The band gap and mean nearest-neighbour distance of sheets that contain antimony

Using PBE in GPAW, we obtain the band gap and mean nearest-neighbour distance of 15 sheets that contain antimony. The table below lists the results.

<table>
<tr><th>crystal</th><th>band gap (eV)</th><th>mean nearest-neighbour distance (Å)</th></tr>
<tr><td>GeBiSbTeSe3</td><td>0.9</td><td>2.8683</td></tr>
<tr><td>InGeSbSe4</td><td>0.5</td><td>2.7128</td></tr>
<tr><td>BiSbI3Br3</td><td>2.4</td><td>2.9308</td></tr>
<tr><td>Bi3SbSe6</td><td>0.7</td><td>2.8689</td></tr>
<tr><td>GaSb</td><td>0.0</td><td>2.7881</td></tr>
<tr><td>InSb</td><td>0.0</td><td>2.9775</td></tr>
<tr><td>BiSb3Te2Se4</td><td>0.8</td><td>2.8491</td></tr>
<tr><td>CoBiSbTe4</td><td>0.0</td><td>2.8641</td></tr>
<tr><td>AlBSb2</td><td>0.6</td><td>2.2654</td></tr>
<tr><td>ScSbS3</td><td>1.4</td><td>2.6108</td></tr>
<tr><td>SbAsS3</td><td>0.8</td><td>2.6246</td></tr>
<tr><td>BSb</td><td>0.3</td><td>2.1491</td></tr>
<tr><td>AlGa2Sb3Te9</td><td>0.0</td><td>2.8764</td></tr>
<tr><td>GeSb2Te2S2</td><td>0.3</td><td>2.8238</td></tr>
<tr><td>AlSb</td><td>0.6</td><td>2.5694</td></tr>
</table>

We find no clear connection between the mean nearest-neighbour distance and the band gap of these crystals.